# Crystals that contain manganese: shear modulus, Debye temperature and Poisson's ratio

The values of shear modulus, Debye temperature and Poisson's ratio in this table are calculated, not measured. They come from PET-OMat-S runs in UPET for 12 crystals that contain manganese.

| crystal | structure | shear modulus (GPa) | elastic Debye temperature (K) | Poisson's ratio |
|---|---|---|---|---|
| Mn2Pt | Immm | 61.33 | 314 | 0.35 |
| MnNi2O4 | spinel | 14.95 | 259 | 0.45 |
| MnFe2CoNi8 | P4mm | 93.23 | 487 | 0.27 |
| MnZn2Au | P4/mmm | 37.68 | 255 | 0.33 |
| MnCoPt2 | P3m1 | 44.65 | 242 | 0.38 |
| MgMn6Ge5Sn | P-6m2 | 68.07 | 413 | 0.23 |
| Zr2MnAl | Heusler | 32.72 | 297 | 0.38 |
| YV3Mn3Ge6 | P6mm | 97.75 | 493 | 0.21 |
| Mn2Ni3Pd2Pt | Pmm2 | 75.14 | 369 | 0.29 |
| MnFeB2 | Pmn2_1 | 154.22 | 785 | 0.24 |
| Mn3Fe6SiGe2 | Immm | 108.56 | 538 | 0.31 |
| MnCoNi3Pt3 | P-4m2 | 82.51 | 344 | 0.30 |

The Poisson's ratio is highest for MnNi2O4, with 0.45. It is lowest for YV3Mn3Ge6, with 0.21. The Poisson's ratio tends to fall as the Debye temperature rises. Some crystals do not follow this. Mn3Fe6SiGe2 has a higher Debye temperature than MgMn6Ge5Sn, at 538 K against 413 K. Yet its Poisson's ratio is higher, at 0.31 against 0.23. MnNi2O4 and MnZn2Au are close in Debye temperature: 259 K and 255 K. In Poisson's ratio they are far apart: 0.45 and 0.33. Averaged over the 3 crystals that contain germanium, the Poisson's ratio is 0.25. Averaged over all others, it is 0.33.